Minimum direct gaps for a set of crystals that contain antimony

This table lists the minimum direct gaps of 10 crystals that contain antimony, which I calculated with r2SCAN in VASP. The mean atomic mass is not a result of the calculations. It follows directly from each formula.

| crystal | structure | minimum direct gap (eV) | mean atomic mass (u) |
|---|---|---|---|
| K2NaSbCl6 | Fm-3m | 3.6 | 43.6 |
| Sn2Sb2O7 | Fd-3m | 2.7 | 53.9 |
| BSbO4 | I4_1/amd | 2.3 | 32.8 |
| GaBSbP | R3m | 1.4 | 58.3 |
| B2SbAs | P3m1 | 1.2 | 54.6 |
| Al2InSbAs2 | I-4m2 | 1.1 | 73.4 |
| Bi3SbTe5Se | Cm | 0.7 | 146.6 |
| ZnSb | Pbca | 0.7 | 93.6 |
| Rb6SbPTe8 | Amm2 | 0.6 | 105.4 |
| Ga4CdSb4S | R3m | 0.4 | 91.0 |

I find the largest minimum direct gap for K2NaSbCl6 (3.6 eV) and the smallest minimum direct gap for Ga4CdSb4S (0.4 eV). As a rule, the mean atomic mass is lower where the minimum direct gap is larger, though not in every case. Bi3SbTe5Se has a larger minimum direct gap than Ga4CdSb4S (0.7 eV against 0.4 eV), yet its mean atomic mass is higher (146.6 u against 91.0 u).